### Table of minimum optical phonon frequency, formation energy and maximum zone-centre phonon frequency without LO shift for crystals of space group Pmm2

The minimum optical phonon frequency, formation energy and maximum zone-centre phonon frequency without LO shift given here for 12 crystals of space group Pmm2 were calculated, with PET-OMat-S as the method and UPET as the code.

| crystal | min. optical phonon at Γ (cm⁻¹) | formation energy (eV/atom) | max. phonon at Γ, no LO shift (cm⁻¹) |
|---|---|---|---|
| MnCoNi6 | 135.0 | -0.04 | 288 |
| MnCoNi2 | 113.1 | -0.05 | 284 |
| MnNi4Pt2Ru | 92.5 | -0.08 | 246 |
| MnFe2Ni5Pd4 | 84.9 | -0.09 | 252 |
| HfVW2Si4 | 63.3 | -0.18 | 416 |
| GaCu6Bi | 53.3 | 0.07 | 225 |
| GaIn3Sb2As2 | 38.0 | -0.16 | 210 |
| ZrTi2TaSi4 | 36.1 | -0.45 | 392 |
| Y2Zn4CoPb4 | 30.8 | -0.15 | 187 |
| YHf2Nb | -38.3 | 0.22 | 156 |
| ZrTaMo2Si4 | -52.2 | -0.23 | 389 |
| ZrTiV2N4 | -173.7 | -1.36 | 591 |

- In most cases, the crystal with the higher formation energy has the lower maximum zone-centre phonon frequency without LO shift.
- Against the tendency, the maximum zone-centre phonon frequency without LO shift of MnCoNi6 is higher than that of GaIn3Sb2As2 (288 cm⁻¹ against 210 cm⁻¹), even though MnCoNi6 has the higher formation energy (-0.04 eV/atom against -0.16 eV/atom).
- The tendency also fails for MnCoNi2 and Y2Zn4CoPb4. Although the formation energy of MnCoNi2 (-0.05 eV/atom) is higher than that of Y2Zn4CoPb4 (-0.15 eV/atom), the maximum zone-centre phonon frequency without LO shift of MnCoNi2 (284 cm⁻¹) is higher than that of Y2Zn4CoPb4 (187 cm⁻¹).
- The formation energy ranges from -1.36 eV/atom for ZrTiV2N4 to 0.22 eV/atom for YHf2Nb.

In the phonon table, negative frequencies are how the code reports imaginary frequencies. An imaginary frequency means the structure is not stable in this form.